### Survey of transverse speed of sound, shear modulus, formation energy and mean nearest-neighbour distance across crystals that contain strontium

The table below lists the transverse speed of sound, shear modulus, formation energy and mean nearest-neighbour distance of 11 crystals that contain strontium, calculated with PBEsol in VASP.

```
crystal	structure	transverse speed of sound (km/s)	shear modulus (GPa)	formation energy (eV/atom)	mean nearest-neighbour distance (Å)
SrYPb6	Fm-3m	1.3	17	-0.37	3.44
SrO	zinc blende	1.9	14	-2.65	2.40
SrCaMg4Sb4	C2/m	2.6	27	-0.73	2.93
Sr4TeS3	Pm-3m	2.7	30	-1.99	3.08
SrHF	P4/nmm	2.9	30	-2.26	2.50
Sr4TeO3	Pm-3m	2.9	39	-1.97	2.85
SrSi2	CdI2 type	3.2	35	-0.41	2.65
Sr2HfPbO6	P4/mmm	3.3	81	-2.58	2.23
Sr3VO4	Pm-3m	3.6	66	-2.32	2.47
BaSrHf2O6	Fm-3m	3.7	109	-3.48	2.23
BaSrHfTiO6	I-4	3.8	101	-3.36	2.14
```

On the whole, a higher formation energy is accompanied by a larger mean nearest-neighbour distance. One departure from the trend concerns SrSi2 and Sr4TeS3. With −0.41 eV/atom against −1.99 eV/atom, SrSi2 has the higher formation energy, but its mean nearest-neighbour distance (2.65 Å) is smaller than that of Sr4TeS3 (3.08 Å).